Using ABINIT 10.8.3 with PBE, we computed the mean nearest-neighbour distance and Fermi velocity of 7 crystals that contain silicon, and the table reports the results.

| crystal | structure | mean nearest-neighbour distance (Å) | mean Fermi velocity (×10⁵ m/s) |
|---|---|---|---|
| BaSi2 | CdI2 type | 2.7390 | 5.75 |
| VRuSi | half-Heusler | 2.4760 | 2.23 |
| PtSi | wurtzite | 2.3468 | 9.18 |
| Os3Si | Fm-3m | 2.6390 | 2.72 |
| CoNiSi | half-Heusler | 2.3270 | 1.95 |
| SiC | rock salt | 2.0299 | 4.97 |
| PtSi | zinc blende | 2.3533 | 9.47 |

Sorting the crystals by Fermi velocity does not bring any clear order into their mean nearest-neighbour distances. The largest mean nearest-neighbour distance in the table belongs to BaSi2 (2.7390 Å), and the smallest to SiC (2.0299 Å).